The following table gives the elastic constant C13 and Young's modulus for 11 crystals of four elements. Every entry is the result of a PBE calculation performed with GPAW 26.7.0.

\begin{tabular}{lrr}
\hline
crystal & C13 (GPa) & Young's modulus (GPa) \\
\hline
CsRb3H2Br2 (I4/mmm) & 4.1 & 16.29 \\
Rb2Na2PBr (P4mm) & 10.4 & 18.27 \\
K2Ca2SbAs (P4mm) & 14.4 & 25.89 \\
LiGaSeS (P3m1) & 18.5 & 61.21 \\
Li2AlGaGe2 (R3m) & 21.1 & 104.76 \\
Mg2CdSbCl3 (P4/mmm) & 25.4 & 58.33 \\
GaBSbAs (R3m) & 29.5 & 132.50 \\
Al2CuAgO4 (P-6m2) & 72.2 & 176.74 \\
LaTiBiO6 (P312) & 81.6 & 119.87 \\
YCoCuP2 (I-4m2) & 98.4 & 188.25 \\
SrTi2SnO6 (P4/mmm) & 109.3 & 243.30 \\
\hline
\end{tabular}

The Young's modulus ranges from 16.29 GPa for CsRb3H2Br2 to 243.30 GPa for SrTi2SnO6. By and large, Young's modulus and elastic constant C13 move in the same direction in this table. I note an exception in LiGaSeS and Mg2CdSbCl3. Although LiGaSeS has a higher Young's modulus (61.21 GPa) than Mg2CdSbCl3 (58.33 GPa), its elastic constant C13 of 18.5 GPa is lower than the 25.4 GPa found for Mg2CdSbCl3. The mean Young's modulus is 179.97 GPa for the 3 crystals that contain oxygen and 75.69 GPa for all the others.